The table below lists the volume per atom, minimum optical phonon frequency and bulk modulus of 9 crystals that contain carbon, all calculated with PBEsol in GPAW 26.7.0.

```
crystal	volume per atom (Å³)	min. optical phonon at Γ (cm⁻¹)	bulk modulus (GPa)
Ti2TaNbC4 (P4/mmm)	10.5	134.1	303.41
TaC (P6_3/mmc)	12.9	175.8	267.56
AlCo3C (Pm-3m)	10.1	186.2	257.44
Zr3VC4 (Cmmm)	11.7	129.5	248.71
VMo2SiC4 (P3m1)	11.7	113.2	209.97
VGaC2 (P3m1)	11.8	65.2	142.77
SnPbC2 (P-4m2)	17.0	108.1	116.97
KAgMo2C2 (P-6m2)	15.1	58.9	111.99
GeSn2C (Pmm2)	21.0	80.4	75.15
```

The table showed a tendency for the bulk modulus to be higher in crystals whose minimum optical phonon frequency was higher. Against this tendency, the bulk modulus of AlCo3C (257.44 GPa) was lower than that of Ti2TaNbC4 (303.41 GPa), even though AlCo3C had the higher minimum optical phonon frequency (186.2 cm⁻¹ against 134.1 cm⁻¹). The highest bulk modulus in the table was found for Ti2TaNbC4, at 303.41 GPa. The lowest bulk modulus was that of GeSn2C, at 75.15 GPa.